Calculated density of states near the Fermi level and change in volume per atom for lead-doped crystals

I ran PBE calculations in VASP 6.6.1 for 11 lead-doped crystals. The table gives their density of states near the Fermi level and change in volume per atom.

```
crystal,crystal structure,defect,DOS within 0.4 eV of the Fermi level (states/eV per atom),change in volume (%)
Au4SnBi,R3,"Pb-doped, cell of 24 atoms",0.345,-0.013
NaAu2,cubic Laves,"Pb-doped, cell of 24 atoms",0.315,0.639
TiTaMo6,P4/mmm,"Pb-doped, cell of 32 atoms",0.704,1.487
TiAs,P6_3/mmc,"Pb-doped, cell of 32 atoms",0.575,1.772
TiAl,WC type,"Pb-doped, cell of 36 atoms",1.087,1.802
Mg2CuAgAs2,P-4m2,"Pb-doped, cell of 24 atoms",0.170,2.882
WMoSi3Ge,P4mm,"Pb-doped, cell of 24 atoms",0.202,3.251
CrNiAs,P-62m,"Pb-doped, cell of 27 atoms",0.598,3.460
Zr3VN4,Pm-3m,"Pb-doped, cell of 32 atoms",0.327,3.472
TiS,WC type,"Pb-doped, cell of 36 atoms",0.442,3.938
TiN,rock salt,"Pb-doped, cell of 32 atoms",0.391,4.787
```

The highest density of states near the Fermi level belongs to Pb-doped TiAl, with 1.087 states/eV per atom. The lowest belongs to Pb-doped Mg2CuAgAs2, with 0.170 states/eV per atom. Sorting by change in volume per atom doesn't bring the density of states near the Fermi level into any clear order.

Similar change in volume per atom doesn't mean similar density of states near the Fermi level here. Pb-doped TiAs and Pb-doped TiAl have 1.772 % and 1.802 % for the first, and 0.575 states/eV per atom and 1.087 states/eV per atom for the second. Averaged over the 5 crystals that contain titanium, the density of states near the Fermi level is 0.640 states/eV per atom. For the rest it is 0.326 states/eV per atom.